Comparing crystals of space group P-4m2 that contain fluorine by lattice parameter a, minimum direct gap and density

For 8 crystals of space group P-4m2 that contain fluorine, we calculated the lattice parameter a, minimum direct gap and density with PBE, using VASP, and gathered the results in the table. One property here is not a result of the calculations at all: the mean atomic mass follows from the formula alone.

| crystal | mean atomic mass (u) | a (Å) | minimum direct gap (eV) | density (g/cm³) |
|---|---|---|---|---|
| LuTaN2F2 | 70.32 | 3.63 | 2.39 | 9.63 |
| TaInN2F2 | 60.30 | 3.63 | 1.28 | 8.38 |
| LuSbN2F2 | 60.46 | 3.67 | 0.41 | 7.78 |
| Ba2Hf2N3F3 | 73.07 | 4.24 | 2.19 | 7.66 |
| LuNbN2F2 | 55.65 | 3.64 | 1.90 | 7.61 |
| YTaN2F2 | 55.98 | 3.67 | 2.08 | 7.42 |
| ScTaN2F2 | 48.65 | 3.58 | 2.66 | 6.98 |
| LuVN2F2 | 48.65 | 3.55 | 0.49 | 6.89 |

No crystal in the table exceeds the lattice parameter a of Ba2Hf2N3F3, at 4.24 Å, and none falls below that of LuVN2F2, at 3.55 Å. Crystals with a larger lattice parameter a tend to have a higher mean atomic mass as well, though not in every case. YTaN2F2 and LuTaN2F2 go against this trend. YTaN2F2 has the larger lattice parameter a (3.67 Å against 3.63 Å), yet its mean atomic mass is lower, at 55.98 u against 70.32 u. Take LuTaN2F2 and LuNbN2F2. Their lattice parameters a are almost equal, at 3.63 Å and 3.64 Å, while their mean atomic masses, at 70.32 u and 55.65 u, are clearly different.